Effective hole mass and effective electron mass of crystals that contain bromine

Calculations with r2SCAN in GPAW give the effective hole mass and effective electron mass for the 13 crystals that contain bromine in the table below. We did not relax the structures with the same method: that step had already been done with PBEsol. We include the mean atomic mass for reference. It comes from the chemical formula, not from the calculations.

| crystal | mean atomic mass (u) | hole mass (mₑ) | electron mass (mₑ) |
|---|---|---|---|
| Cs2TeBrCl5 (I4mm) | 72.29 | 1.751 | 0.591 |
| Cs2TeBr6 (Fm-3m) | 96.98 | 1.509 | 0.414 |
| Cs2TeBr3Cl3 (Fmm2) | 82.16 | 1.462 | 0.514 |
| Cs2TeBr5Cl (I4mm) | 92.04 | 1.393 | 0.449 |
| CsTiTlBr6 (P3m1) | 96.06 | 1.292 | 2.054 |
| RbAgBr2 (P-3m1) | 88.29 | 1.152 | 0.302 |
| CaBr2 (Pnnm) | 66.63 | 0.984 | 0.789 |
| SrLi4Se2Br2 (P4/mmm) | 48.13 | 0.899 | 0.649 |
| Li4I3Br (Pm-3m) | 61.05 | 0.847 | 0.343 |
| RbAg3Br4 (Pm-3m) | 91.09 | 0.704 | 0.240 |
| TlGeI2Br (Cm) | 122.14 | 0.169 | 0.230 |
| CsPbBr3 (cubic perovskite) | 115.96 | 0.153 | 0.210 |
| CsGeI2Br (Cm) | 107.85 | 0.104 | 0.197 |

As a rule of thumb, a larger effective hole mass goes with a larger effective electron mass in this table, with some exceptions. Cs2TeBr6 and CaBr2 go against the tendency. Although the effective hole mass of Cs2TeBr6 is larger (1.509 mₑ versus 0.984 mₑ), its effective electron mass is smaller than that of CaBr2 (0.414 mₑ versus 0.789 mₑ). Of all the crystals in the table, CsTiTlBr6 has the largest effective electron mass, 2.054 mₑ, and CsGeI2Br the smallest, 0.197 mₑ.